This section reports volume per atom, minimum direct gap and density of 11 crystals that contain nitrogen, computed with TPSS in VASP.

```
crystal    structure  volume per atom (Å³)  minimum direct gap (eV)  density (g/cm³)
TaNbN2          Imm2                11.020                     0.63             11.4
Sn3N4          Fd-3m                13.466                     0.36              7.3
Ga2InN3         P3m1                13.027                     0.26              6.3
Ge3N4          Fd-3m                10.341                     1.81              6.3
GaN         wurtzite                11.609                     1.74              6.0
Al2GaN3       I4/mmm                 8.796                     3.50              5.2
Sc2GaN3       I4/mmm                10.991                     0.55              5.1
Sc3AlN4         R-3m                10.716                     1.54              4.2
AlN        NiAs type                 8.552                     5.07              4.0
ScN         P6_3/mmc                13.557                     1.23              3.6
BN       zinc blende                 5.956                     9.21              3.5
```

The minimum direct gap ranges from 0.26 eV for Ga2InN3 to 9.21 eV for BN. Crystals with a larger minimum direct gap tend to have a smaller volume per atom, though not in every case. A counterexample is GaN against Sc2GaN3: its minimum direct gap is larger (1.74 eV against 0.55 eV), but its volume per atom of 11.609 Å³ is larger than the 10.991 Å³ of Sc2GaN3.